Point defects in crystals that contain tungsten compared by defect formation energy, maximum shift of a host atom and outward shift of the neighbours

Below are 9 point defects in crystals that contain tungsten. Their defect formation energy, maximum shift of a host atom and outward shift of the neighbours were calculated using PET-OMat-S as implemented in UPET.

```
crystal    crystal structure                                                defect  defect formation energy (eV)  max. shift of a host atom (Å)  mean outward shift of neighbours (Å)
WSiC2                 P6_3mc      Si-on-C antisite (4-fold site), cell of 32 atoms                         1.140                           0.66                                  0.36
Ti3WN4                 P-3m1            N vacancy (next to 6 Ti), cell of 31 atoms                         3.209                           0.10                                  0.03
NbW2Se3S3                  –      W vacancy (site 2 of 2), sheet, cell of 26 atoms                         5.403                           0.08                                  0.03
Nb3WSi8                 Immm            Si vacancy (site 1 of 3), cell of 35 atoms                         2.702                           0.09                                  0.02
TaWMoP3                 Amm2                    W-on-Mo antisite, cell of 30 atoms                         0.481                           0.00                                  0.00
W3MoSi7Ge               Pmm2            Si vacancy (site 4 of 5), cell of 23 atoms                         2.306                           0.13                                 -0.02
WMoN2                   P3m1             N vacancy (site 4 of 4), cell of 31 atoms                         1.383                           0.06                                 -0.03
NbWSi3Ge                  Pm  Nb vacancy (next to 2 Ge and 8 Si), cell of 23 atoms                         3.762                           0.11                                 -0.04
WMoSi4                  C2/m                          Mo vacancy, cell of 35 atoms                         3.990                           0.06                                 -0.04
```

At the top end, the W vacancy in NbW2Se3S3 reaches a defect formation energy of 5.403 eV, and at the bottom end the W-on-Mo antisite in TaWMoP3 has 0.481 eV. Across these crystals, the defect formation energy shows no clear trend with the outward shift of the neighbours. The mean defect formation energy is 3.956 eV for the 3 crystals that contain niobium and 2.085 eV for the others.